**Maximum gap near the Fermi level, maximum atomic spin moment and defect formation energy of point defects in crystals that contain magnesium**

The table below gives maximum gap near the Fermi level, maximum atomic spin moment and defect formation energy for 13 point defects in crystals that contain magnesium, all calculated with PBE using GPAW.

| crystal | crystal structure | defect | max. gap near the Fermi level (eV) | max. spin moment of an atom (μB) | defect formation energy (eV) |
|---|---|---|---|---|---|
| Mg2VBiO6 | Pnma | V vacancy, cell of 39 atoms | 0.63 | 0.32 | 11.9 |
| Mg2GeSnO6 | R3 | Mg vacancy (site 2 of 2), cell of 39 atoms | 1.98 | 0.20 | 8.6 |
| Mg4SiGeO8 | Ima2 | Mg vacancy (site 3 of 4), cell of 27 atoms | 3.28 | 0.31 | 8.5 |
| MgAlInO4 | R3m | In vacancy, cell of 27 atoms | 2.48 | 0.37 | 8.4 |
| Mg2CdO3 | I-4m2 | Mg vacancy, cell of 29 atoms | 1.45 | 0.26 | 8.2 |
| Mg5ZnO6 | C2/m | Mg vacancy (site 3 of 3), cell of 23 atoms | 3.51 | 0.17 | 7.9 |
| Mg8SeS7 | P3m1 | Mg vacancy (site 7 of 8), cell of 47 atoms | 2.79 | 0.24 | 6.0 |
| Mg3ZnF8 | Pmmm | F vacancy (site 2 of 4), cell of 35 atoms | 3.18 | 0.14 | 5.5 |
| MgZnGe2O6 | Pmc2_1 | Zn vacancy, cell of 39 atoms | 2.20 | 0.21 | 5.5 |
| Mg3Cd3SeS5 | P3m1 | Mg vacancy (next to 1 S and 3 Se), cell of 35 atoms | 1.31 | 0.21 | 5.2 |
| MgO | rock salt | H interstitial, cell of 33 atoms | 2.04 | 0.19 | 3.8 |
| CaMgAsBr | Pmm2 | As vacancy, cell of 31 atoms | 0.64 | 0.04 | 2.9 |
| MgZnTe2 | P3m1 | Zn vacancy (site 2 of 2), cell of 31 atoms | 1.32 | 0.01 | 2.5 |

Crystals with a larger maximum atomic spin moment mostly have a higher defect formation energy as well, though not in every case. One exception is the Mg vacancy in Mg3Cd3SeS5: its maximum atomic spin moment is larger than that of the Mg vacancy in Mg5ZnO6 (0.21 μB against 0.17 μB), yet its defect formation energy is lower (5.2 eV against 7.9 eV). Maximum atomic spin moment ranges from 0.01 μB for the Zn vacancy in MgZnTe2 up to 0.37 μB for the In vacancy in MgAlInO4. The defects are neutral, and their energies are for atoms exchanged with the pure elements.